Calculated density, volume per atom, formation energy and maximum atomic spin moment of crystals that contain nickel

Calculations with PBEsol in the unnamed plane-wave code supply the density, volume per atom, formation energy and maximum atomic spin moment of 10 crystals that contain nickel, and these values make up the table below.

| crystal | structure | density (g/cm³) | volume per atom (Å³) | formation energy (eV/atom) | max. spin moment of an atom (μB) |
|---|---|---|---|---|---|
| Ga2Ni9Ge | P-3m1 | 9.334 | 11.0 | -0.32 | 0.2 |
| NiPd | Fd-3m | 10.767 | 12.7 | 0.08 | 0.8 |
| NiP2O6 | P-1 | 3.235 | 12.4 | -1.79 | 1.6 |
| Co5NiPt2 | Immm | 13.083 | 11.8 | -0.01 | 1.8 |
| Co10NiPd5 | Pm | 10.306 | 11.9 | 0.06 | 1.9 |
| Mn2NiIr | C2/m | 12.644 | 11.8 | -0.07 | 2.2 |
| Mn3Ni8Pt | C2/m | 10.206 | 11.2 | -0.12 | 3.1 |
| MnFe3Ni12 | P4/mmm | 9.014 | 10.7 | -0.09 | 3.1 |
| GdCo4Ni | Cmmm | 9.427 | 13.3 | -0.10 | 6.8 |
| GdCoNi4 | Cmmm | 9.484 | 13.2 | -0.25 | 6.8 |

The formation energy ranges from -1.79 eV/atom for NiP2O6 to 0.08 eV/atom for NiPd. In most cases, the crystals whose density is higher are also those whose formation energy is higher. One exception is GdCoNi4. Its density of 9.484 g/cm³ exceeds the 9.014 g/cm³ of MnFe3Ni12, while its formation energy, at -0.25 eV/atom, is lower than that of MnFe3Ni12, at -0.09 eV/atom. The tendency also fails for Co5NiPt2 compared with NiPd. The density of Co5NiPt2 is higher, 13.083 g/cm³ as opposed to 10.767 g/cm³, yet Co5NiPt2 has the lower formation energy, -0.01 eV/atom as against 0.08 eV/atom.